Calculated values of minimum direct gaps are reported here for 9 crystals of space group P6_3/mmc. They were obtained with SIESTA at the PBE+D3 level. Unlike the other columns, the mean atomic mass is obtained from the formula alone and not from the calculations.

```
crystal  minimum direct gap (eV)  mean atomic mass (u)
LiBC                       1.331                    10
AlCuO2                     2.597                    31
Li3Sb                      1.947                    36
AlInO3                     2.403                    38
GaCuO2                     1.498                    41
InCuO2                     0.548                    53
LuInO3                     1.842                    68
InSe                       0.208                    97
InTe                       0.170                   121
```

The mean atomic mass and the minimum direct gap are inversely correlated in this set: a higher mean atomic mass is mostly accompanied by a smaller minimum direct gap. AlInO3 and LiBC depart from this trend: AlInO3 has the higher mean atomic mass (38 u against 10 u), yet its minimum direct gap is larger (2.403 eV against 1.331 eV). Of the crystals listed, 5 contain oxygen. Their minimum direct gap averages 1.778 eV, whereas the remaining crystals average 0.914 eV.